## Crystals that contain selenium compared by isotopically pure lattice thermal conductivity at 300 K and minimum direct gap

Each row is one of 12 crystals that contain selenium, with its calculated isotopically pure lattice thermal conductivity at 300 K and minimum direct gap. The method was r2SCAN, and the program was the unnamed code.

```
crystal,structure,"lattice thermal conductivity at 300 K, single isotopes (W/(m K))",minimum direct gap (eV)
Al2Se3,I4_1md,3.8,3.11
Ga2Se3,I4_1md,2.8,2.29
AlAgSeS,I2_12_12_1,0.8,2.17
AlCuSeS,I2_12_12_1,5.6,1.82
BaSe3,P-42_1m,1.0,1.40
AlCd2AgSe4,I-42m,2.1,1.30
MgPb2SeS2,P-3m1,0.9,1.23
Ga2Se3,Imm2,7.9,1.20
GaCd2AgSe4,I-42m,2.1,0.89
CdAg2SiSe4,I-42m,0.5,0.86
MgCd4Te3Se2,R3m,4.0,0.77
TlCd2AgSe4,I-42m,2.2,0.17
```

The isotopically pure lattice thermal conductivity at 300 K does not follow the minimum direct gap in any clear way. The isotopically pure lattice thermal conductivity at 300 K ranges from 0.5 W/(m K) for CdAg2SiSe4 to 7.9 W/(m K) for Ga2Se3 (Imm2).